## Calculated minimum direct gaps of crystals of three elements

In this section I turn to 7 crystals of three elements. Their minimum direct gaps, as listed below, come from calculations with PW91 that I carried out in SIESTA. The geometries come from an earlier relaxation with PBEsol. The mean atomic mass is derived from the formula of each crystal and not from the calculations.

| crystal | mean atomic mass (u) | minimum direct gap (eV) |
|---|---|---|
| HfSO (P2_13) | 75.52 | 3.51 |
| BaSnO3 (cubic perovskite) | 60.81 | 1.09 |
| RhAgO2 (P6_3/mmc) | 60.69 | 0.72 |
| HfSnO4 (Cmmm) | 60.20 | 2.16 |
| FeAsS (P2_1/c) | 54.28 | 0.95 |
| W3MoO12 (I4mm) | 52.47 | 0.28 |
| NaClO4 (Cmcm) | 20.41 | 6.08 |

I can see no clear relation between minimum direct gap and mean atomic mass in this table. The largest minimum direct gap in the table belongs to NaClO4 and the smallest to W3MoO12.